Calculated ionisation energy, band gap and electron affinity: films with (10-10) faces

Calculations with r2SCAN in VASP gave ionisation energy, band gap and electron affinity for 13 films with (10-10) faces. The table collects the results. The crystal structures had been relaxed beforehand with PBEsol.

| crystal | crystal structure | film | ionisation energy (eV) | band gap (eV) | electron affinity (eV) |
|---|---|---|---|---|---|
| KSnAs(10-10) | – | 7 Å, As at the surface | 3.3 | 0.5 | 2.7 |
| SiGe(10-10) | wurtzite | 16.9 Å, H-capped | 4.4 | 0.9 | 3.6 |
| Al2InN3(10-10) | – | 8 Å, In at the surface | 4.9 | 0.8 | 4.1 |
| SiC(10-10) | P6_3mc | 8.0 Å, H-capped | 5.2 | 3.2 | 2.1 |
| InN(10-10) | wurtzite | 6.1 Å | 5.3 | 0.8 | 4.5 |
| Rb2LiRhCl6(10-10) | P-3m1 | 17.9 Å | 5.6 | 2.1 | 3.5 |
| GaIn3N4(10-10) | – | 12 Å, Ga at the surface | 5.6 | 0.5 | 5.1 |
| AlN(10-10) | wurtzite | 8.1 Å | 5.9 | 3.1 | 2.8 |
| GaN(10-10) | wurtzite | 5.5 Å | 6.0 | 2.3 | 3.7 |
| LiAgCl2(10-10) | R-3m | 6.5 Å | 6.1 | 1.8 | 4.4 |
| MgTe(10-10) | wurtzite | 7.9 Å | 6.2 | 3.1 | 3.1 |
| Al2BN3(10-10) | – | 8 Å, B at the surface | 6.7 | 3.7 | 3.0 |
| BeO(10-10) | wurtzite | 18.7 Å | 7.4 | 6.5 | 0.9 |

Crystals with a larger band gap mostly have a smaller electron affinity. The rule has exceptions. Compare GaN(10-10) with KSnAs(10-10). The band gap of GaN(10-10) is larger: 2.3 eV against 0.5 eV. The electron affinity of GaN(10-10) is larger: 3.7 eV against 2.7 eV. The electron affinity ranges from 0.9 eV for BeO(10-10) to 5.1 eV for GaIn3N4(10-10).